## Mean nearest-neighbour distance, surface energy and work function calculated for films that contain nickel

The following table summarizes the mean nearest-neighbour distance, surface energy and work function of 9 films that contain nickel, as calculated with the unnamed plane-wave code at the r2SCAN level.

```
crystal        crystal structure    film  mean nearest-neighbour distance (Å)  surface energy (J/m²)  work function (eV)
NiSi(001)                   Pnma   8.3 Å                                2.257                  2.064                4.49
Ni3Sn2(001)                 Pnma   4.1 Å                                2.463                  1.237                4.60
Al2NiCu(110)              P4/mmm   8.2 Å                                2.460                  1.483                4.70
NiPtSiGe(010)             P2_1/m   3.6 Å                                2.271                  1.137                4.68
AlNiCu2(110)               F-43m  10.1 Å                                2.433                  1.780                4.88
NiPtSi2(010)              Pmc2_1  17.2 Å                                2.315                  2.189                4.71
NiSb2(010)                  Pnnm   9.4 Å                                2.498                  0.811                4.67
Mg4NiO5(100)                C2/m   4.3 Å                                1.903                  3.444                4.26
CoNi2Si6(100)               Immm   5.7 Å                                2.287                  1.724                4.97
```

In most cases, the mean nearest-neighbour distance is smaller where the surface energy is higher. This tendency does not hold for AlNiCu2(110) and NiPtSiGe(010). Although AlNiCu2(110) has the higher surface energy of the two (1.780 J/m² against 1.137 J/m²), its mean nearest-neighbour distance, 2.433 Å, is larger than that of NiPtSiGe(010), 2.271 Å. Of all entries, Mg4NiO5(100) shows the highest surface energy (3.444 J/m²) and NiSb2(010) the lowest (0.811 J/m²).